# Densities of states near the Fermi level of crystals that contain antimony

The table holds 7 crystals that contain antimony. It lists their densities of states near the Fermi level. VASP 6.6.1 was used to compute these with PBEsol. All structures had been relaxed with r2SCAN before this step. The mean atomic mass does not come from the calculations. The formula fixes it.

```json
[
  {"crystal": "YPd2Sb2", "structure": "P4/nmm", "mean atomic mass (u)": 109.1, "DOS within 0.2 eV of the Fermi level (states/eV per atom)": 0.49},
  {"crystal": "LaPd2Sb2", "structure": "P4/nmm", "mean atomic mass (u)": 119.1, "DOS within 0.2 eV of the Fermi level (states/eV per atom)": 0.38},
  {"crystal": "LaZnSbS", "structure": "P4/nmm", "mean atomic mass (u)": 89.5, "DOS within 0.2 eV of the Fermi level (states/eV per atom)": 0.14},
  {"crystal": "SrPd2Sb2", "structure": "P4/nmm", "mean atomic mass (u)": 108.8, "DOS within 0.2 eV of the Fermi level (states/eV per atom)": 0.47},
  {"crystal": "NaAu4Sb2", "structure": "R-3m", "mean atomic mass (u)": 150.6, "DOS within 0.2 eV of the Fermi level (states/eV per atom)": 0.26},
  {"crystal": "In8AuSb", "structure": "C222", "mean atomic mass (u)": 123.7, "DOS within 0.2 eV of the Fermi level (states/eV per atom)": 0.46},
  {"crystal": "Al2In2Sb3As", "structure": "Imm2", "mean atomic mass (u)": 90.5, "DOS within 0.2 eV of the Fermi level (states/eV per atom)": 0.48}
]
```

The highest density of states near the Fermi level belongs to YPd2Sb2, with 0.49 states/eV per atom. The lowest belongs to LaZnSbS, with 0.14 states/eV per atom. No clear link between the mean atomic mass and the density of states near the Fermi level appears in this table. LaZnSbS and Al2In2Sb3As have nearly the same mean atomic mass, 89.5 u and 90.5 u. Their density of states near the Fermi level differs clearly, 0.14 states/eV per atom against 0.48 states/eV per atom.